Crystals of three elements: calculated Debye temperature and bulk modulus

Listed below are 17 crystals of three elements, each with its Debye temperature and bulk modulus as calculated with PBEsol in VASP 6.6.1.

```
crystal                   elastic Debye temperature (K)  bulk modulus (GPa)
GaB2N3 (Imm2)                                      1142              299.86
SrAl2C2 (P-3m1)                                     701              121.23
VAlO4 (Cmcm)                                        656              113.80
Hf3C2N (I4/mmm)                                     565              268.62
Al2NiCu (P4/mmm)                                    493              151.67
KBiO3 (cubic perovskite)                            439               94.84
Ca3PCl3 (Pm-3m)                                     388               43.64
BaZn2Si2 (I4/mmm)                                   376               70.96
YPdSb (half-Heusler)                                295               99.33
TiGaAu (half-Heusler)                               290              132.98
Li2PbO3 (Cmc2_1)                                    278               57.39
GaIn2As3 (P3m1)                                     260               58.76
In5As4P (Imm2)                                      247               57.55
Sn4Te3Se (Pm-3m)                                    224               49.67
ZnIn2Se4 (P-42m)                                    215               38.58
MgHgS2 (P6_3mc)                                     210               58.68
Cd4HgS5 (R3m)                                       205               61.35
```

A higher bulk modulus is, for the most part, accompanied by a higher Debye temperature. For Cd4HgS5, the bulk modulus of 61.35 GPa exceeds the 43.64 GPa of Ca3PCl3, yet its Debye temperature is lower, 205 K against 388 K, contrary to the trend. Among the 3 crystals that contain aluminium, the mean Debye temperature is 617 K, compared with 367 K for the remaining ones.